### Crystals of space group Pm and their calculated effective electron mass and volume per atom

The following table contains effective electron mass and volume per atom for 7 crystals of space group Pm. The values were calculated with VASP at the PBE+D3(BJ) level.

<table>
<tr><th>crystal</th><th>electron mass (mₑ)</th><th>volume per atom (Å³)</th></tr>
<tr><td>GaIn3Se3S</td><td>0.08</td><td>27.32</td></tr>
<tr><td>Bi2Sb2TeSe2S3</td><td>0.21</td><td>26.72</td></tr>
<tr><td>Bi4Sb4TeSe6S5</td><td>0.25</td><td>26.59</td></tr>
<tr><td>Bi4Sb4TeSe5S6</td><td>0.18</td><td>26.32</td></tr>
<tr><td>WMoTe2Se2</td><td>0.55</td><td>22.23</td></tr>
<tr><td>SbAs7S12</td><td>0.36</td><td>21.12</td></tr>
<tr><td>W2Mo2TeSe7</td><td>0.65</td><td>20.39</td></tr>
</table>

Crystals with a larger volume per atom tend to have a smaller effective electron mass. Against this trend, the effective electron mass of Bi2Sb2TeSe2S3 (0.21 mₑ) is larger than that of Bi4Sb4TeSe5S6 (0.18 mₑ), even though the volume per atom of Bi2Sb2TeSe2S3 (26.72 Å³) is larger than that of Bi4Sb4TeSe5S6 (26.32 Å³).

Of all entries, the volume per atom is largest for GaIn3Se3S (27.32 Å³) and smallest for W2Mo2TeSe7 (20.39 Å³). Averaged over the 3 crystals that contain bismuth, the volume per atom is 26.54 Å³. For the other crystals the average is 22.77 Å³.